For 6 crystals of three elements, the volume per atom, formation energy and density were calculated with PBE, using VASP, and are given below. Unlike the other columns, the mean atomic mass followed directly from the chemical formula.

| crystal | volume per atom (Å³) | mean atomic mass (u) | formation energy (eV/atom) | density (g/cm³) |
|---|---|---|---|---|
| HfNb3O8 (Immm) | 12.189 | 48.77 | −2.752 | 6.644 |
| MgZn3O4 (Pmc2_1) | 12.343 | 35.56 | −1.748 | 4.783 |
| Al4As3F3 (Cm) | 18.644 | 38.97 | −1.543 | 3.471 |
| Hf2CoP (P2_1/m) | 16.176 | 111.72 | −0.936 | 11.469 |
| HgPb3Te4 (R-3m) | 33.764 | 166.57 | −0.290 | 8.192 |
| MgZn5P4 (P-42m) | 19.107 | 47.51 | −0.092 | 4.129 |

Crystals with a higher mean atomic mass mostly had a higher density as well. Al4As3F3 and MgZn3O4 went against this. With a mean atomic mass of 38.97 u, Al4As3F3 exceeded MgZn3O4, at 35.56 u, yet the density of Al4As3F3 was 3.471 g/cm³ and thus lower than the 4.783 g/cm³ of MgZn3O4. The atoms of Al4As3F3 were heavier than those of MgZn3O4, yet Al4As3F3 was the less dense crystal. The reason was its larger volume per atom, 18.644 Å³ compared with 12.343 Å³. The calculated density was highest for Hf2CoP (11.469 g/cm³) and lowest for Al4As3F3 (3.471 g/cm³).